## Entropy at 298 K and shear modulus for a set of crystals of the CsCl type

Calculations with PET-OMAD-S in UPET provided the entropy at 298 K and shear modulus of the 11 crystals of the CsCl type in the table.

| crystal | entropy at 298 K (J/(K·mol of atoms)) | shear modulus (GPa) |
|---|---|---|
| BePd | 24.2 | 66.63 |
| OsSi | 26.8 | 134.85 |
| TiOs | 28.7 | 119.25 |
| ScRh | 31.4 | 50.32 |
| ZrZn | 36.4 | 34.30 |
| YIr | 39.2 | 27.65 |
| ScPd | 39.3 | 36.48 |
| LuMg | 40.3 | 23.55 |
| TaNb | 40.7 | 20.14 |
| ScPt | 42.7 | 40.79 |
| RbI | 59.6 | 7.10 |

Of the crystals in the table, OsSi has the highest shear modulus (134.85 GPa) and RbI the lowest shear modulus (7.10 GPa). With some exceptions, the crystals with a higher shear modulus are those with a lower entropy at 298 K. One deviation concerns ScPt and YIr: with 40.79 GPa against 27.65 GPa, ScPt has the higher shear modulus, yet its entropy at 298 K, 42.7 J/(K·mol of atoms), is higher than the 39.2 J/(K·mol of atoms) of YIr.